Listed here are 12 crystals that contain aluminium with their c-axis phonon-limited resistivity at 300 K and transverse speed of sound, all calculated with PBEsol using the unnamed code.

```
crystal     structure  c-axis phonon-limited resistivity at 300 K (μΩ cm)  transverse speed of sound (km/s)
TiNbAlC         P-6m2                                                37.2                             4.715
Zr4Al2CN        P-3m1                                                49.7                             4.141
TaAlC2           R-3m                                                23.2                             4.002
Zr3HfAl2C2       P3m1                                                57.4                             3.914
Al3CoRh          P3m1                                                22.6                             3.571
TiAl5Ir        P4/mmm                                                24.7                             3.506
HfTaAlC         P-6m2                                                33.6                             3.307
AlRh        NiAs type                                                 6.6                             3.110
Al4CuIr5       P4/mmm                                                14.7                             3.015
TiAl2Pt        P4/mmm                                                20.0                             2.767
TiAlW2         P4/mmm                                                 8.5                             2.686
AlCu6Rh         P-6m2                                                 4.8                             2.572
```

Of the crystals listed, TiNbAlC has the highest transverse speed of sound (4.715 km/s) and AlCu6Rh the lowest transverse speed of sound (2.572 km/s). Crystals with a higher transverse speed of sound tend to have a higher c-axis phonon-limited resistivity at 300 K as well. One departure from the tendency involves TiNbAlC and Zr3HfAl2C2. Although TiNbAlC has the higher transverse speed of sound of the two, at 4.715 km/s against 3.914 km/s, its c-axis phonon-limited resistivity at 300 K of 37.2 μΩ cm is lower than the 57.4 μΩ cm of Zr3HfAl2C2. The 5 crystals that contain carbon have a mean transverse speed of sound of 4.016 km/s, against 3.032 km/s for the rest.